Table of crystals that contain lanthanum with net spin moments per atom

Below are 7 crystals that contain lanthanum. The columns give their net spin moments per atom. These values come from PBE calculations in CP2K. All structures had been relaxed with LDA before this step. The mean atomic mass does not come from the calculations. The formula fixes it.

| crystal | structure | mean atomic mass (u) | net moment per atom (μB) |
|---|---|---|---|
| La2MnRuO6 | Fm-3m | 53 | 0.4 |
| La2MnCoO6 | Fm-3m | 49 | 0.4 |
| La2TiMnO6 | Fm-3m | 48 | 0.1 |
| La2ScFeO6 | P4/mmm | 47 | 0.2 |
| La2AlFeO6 | P4/mmm | 46 | 0.2 |
| La2AlFeO6 | Fm-3m | 46 | 0.5 |
| La2MnAlO6 | P4/mmm | 46 | 0.3 |

The net spin moment per atom ranges from 0.1 μB to 0.5 μB. The low end is La2TiMnO6. The high end is La2AlFeO6 (Fm-3m). Knowing the mean atomic mass does not help to predict the net spin moment per atom for these crystals.